Films that contain oxygen compared by band gap and electron affinity

Below are 15 films that contain oxygen with their band gap and electron affinity. The values come from r2SCAN calculations in VASP 6.6.1.

```
crystal           crystal structure    film  band gap (eV)  electron affinity (eV)
ScAlO3(11-20)                   R3c  10.1 Å           4.43                    2.49
Al3GaO6(11-20)                  R-3   4.9 Å           4.08                    3.59
MgO(11-20)                 wurtzite  16.5 Å           3.83                    2.03
Ga2O3(0001)                    R-3c   4.5 Å           2.87                    3.44
HfSnO4(001)                  P2_1/m  13.6 Å           2.78                    4.15
BiVO4(001)                   I4_1/a  11.6 Å           2.47                    5.04
Sr2HfSiO6(110)                Fm-3m   5.5 Å           1.99                    2.85
TiWO5(100)                   Pmn2_1   5.7 Å           1.96                    5.28
Ge2SnO6(001)                   C2/c   7.9 Å           1.59                    5.89
In2O3(100)                     C2/m  11.6 Å           1.24                    5.30
GeO2(001)                    rutile   4.3 Å           1.15                    6.06
WO3(11-20)                   P6/mmm  12.4 Å           1.04                    6.27
AlInCu2O4(10-10)              P-3m1  13.3 Å           0.64                    4.20
CaRu2O6(11-20)                P-31m   5.2 Å           0.28                    4.51
SnSiO4(100)                  Pmn2_1   4.4 Å           0.28                    6.74
```

Where the electron affinity is larger, the band gap is mostly smaller. Ge2SnO6(001) and AlInCu2O4(10-10) go against this: Ge2SnO6(001) has the larger electron affinity (5.89 eV against 4.20 eV), yet its band gap is larger (1.59 eV against 0.64 eV). The tendency also fails for GeO2(001) and CaRu2O6(11-20). Although GeO2(001) has the larger electron affinity of the two (6.06 eV, against 4.51 eV for CaRu2O6(11-20)), its band gap is larger: 1.15 eV as opposed to 0.28 eV.